**Computed values of densities of states near the Fermi level for crystals of four elements**

I used GPAW with PBEsol+D3 to calculate the densities of states near the Fermi level of 7 crystals of four elements. The table collects the results. All calculations start from structures that I relaxed earlier with PBE+D3(BJ). I did not calculate the mean atomic mass. It follows directly from the formula of each crystal.

```
crystal          DOS within 0.2 eV of the Fermi level (states/eV per atom)  mean atomic mass (u)
InAuAsCl (P3m1)                                                      0.435                105.54
Ga4As2PN (Pmm2)                                                      0.192                 59.21
InAuAsI (P3m1)                                                       0.523                128.40
InAuAsBr (P3m1)                                                      0.481                116.65
GaBPN (P3m1)                                                         0.216                 31.38
InBPN (P3m1)                                                         0.225                 42.65
Al4As2PN (Pmm2)                                                      0.201                 37.84
```

Crystals with a higher density of states near the Fermi level mostly have a higher mean atomic mass as well. I note GaBPN and Ga4As2PN as one departure from the rule. The density of states near the Fermi level of GaBPN (0.216 states/eV per atom) is higher than that of Ga4As2PN (0.192 states/eV per atom), and still its mean atomic mass, 31.38 u, is lower than 59.21 u.

In the series InAuAsCl 0.435 states/eV per atom, InAuAsBr 0.481 states/eV per atom, InAuAsI 0.523 states/eV per atom, only one element changes, and the density of states near the Fermi level increases at every step. I split the table into the 4 crystals that contain phosphorus and the others. The mean density of states near the Fermi level is 0.209 states/eV per atom for the first group and 0.480 states/eV per atom for the second. Of the crystals listed, InAuAsI has the highest density of states near the Fermi level (0.523 states/eV per atom) and Ga4As2PN the lowest density of states near the Fermi level (0.192 states/eV per atom).